Here are the electron affinity, ionisation energy and minimum direct gap for 10 films with (010) faces. All values were calculated with HSE06@PBE, using GPAW. The structures used here come from an earlier relaxation with PBEsol, not with the method used for these values.

```
crystal         crystal structure    film  electron affinity (eV)  ionisation energy (eV)  minimum direct gap (eV)
ZrO2(010)                  P2_1/c  10.4 Å                    1.29                   4.760                     3.47
TeO2(010)              P2_12_12_1   7.4 Å                    2.23                   6.645                     4.45
TaNO(010)                  P2_1/c  10.1 Å                    2.24                   3.933                     1.69
ZrHfO4(010)                    Pc  15.1 Å                    2.92                   8.232                     5.36
LiGaS2(010)                Pna2_1   7.9 Å                    3.09                   7.124                     4.03
AlBN2(010)                     Cm   4.0 Å                    3.21                   5.681                     2.47
TaNbO5(010)                    Cm   9.6 Å                    3.26                   7.342                     4.21
Ga5As3P2(010)                  Cm   3.9 Å                    3.42                   5.737                     2.47
Al2GaInN4(010)                 Cm   4.8 Å                    3.94                   6.122                     2.18
GaInAsP(010)                   Pm   6.1 Å                    4.44                   5.532                     1.09
```

ZrHfO4(010) has the highest ionisation energy in the table, 8.232 eV, and TaNO(010) the lowest, 3.933 eV. As a rule, a larger minimum direct gap goes with a higher ionisation energy in this table, with some exceptions. Compare ZrO2(010) and Al2GaInN4(010): the minimum direct gap is larger for ZrO2(010) (3.47 eV, against 2.18 eV), but the ionisation energy is lower (4.760 eV, against 6.122 eV). For the 3 crystals that contain nitrogen, the average ionisation energy is 5.245 eV. For all the others it is 6.482 eV.